**Calculated density and volume per atom of crystals that contain hafnium**

VASP was used with LDA to calculate the density and volume per atom of the 13 crystals that contain hafnium tabulated below. Unlike the other columns, the mean atomic mass comes straight from the composition and involves no calculation of the crystal.

```
crystal    structure  density (g/cm³)  volume per atom (Å³)  mean atomic mass (u)
Hf3Au     Cu3Au type             16.0                  19.0                   183
Hf4AgPd       P4/mmm             13.7                  18.8                   155
HfCd          P4/nmm             12.1                  19.9                   145
HfMo            Cmmm             13.2                  17.2                   137
Hf2S        P6_3/mmc             11.7                  18.4                   130
HfMo2    cubic Laves             11.9                  17.2                   123
HfSi     zinc blende              6.6                  26.0                   103
HfTaN2          R-3m             15.1                  10.7                    97
HfB        rock salt             11.7                  13.5                    95
HfO2          P2_1/c             10.6                  11.0                    70
HfO2        fluorite             11.3                  10.3                    70
HfO2          rutile              9.7                  12.1                    70
HfO2            Pnma             12.4                   9.4                    70
```

Crystals with a higher mean atomic mass generally also have a larger volume per atom, although the pattern is not without exceptions. One counter-example is Hf4AgPd, whose mean atomic mass of 155 u is higher than the 103 u of HfSi. Even so, its volume per atom is smaller, at 18.8 Å³ compared with 26.0 Å³. Across the set, volume per atom ranges from 9.4 Å³ for HfO2 (Pnma) to 26.0 Å³ for HfSi. Splitting the table, the 4 crystals that contain oxygen average 10.7 Å³ in volume per atom, and the remainder 17.9 Å³.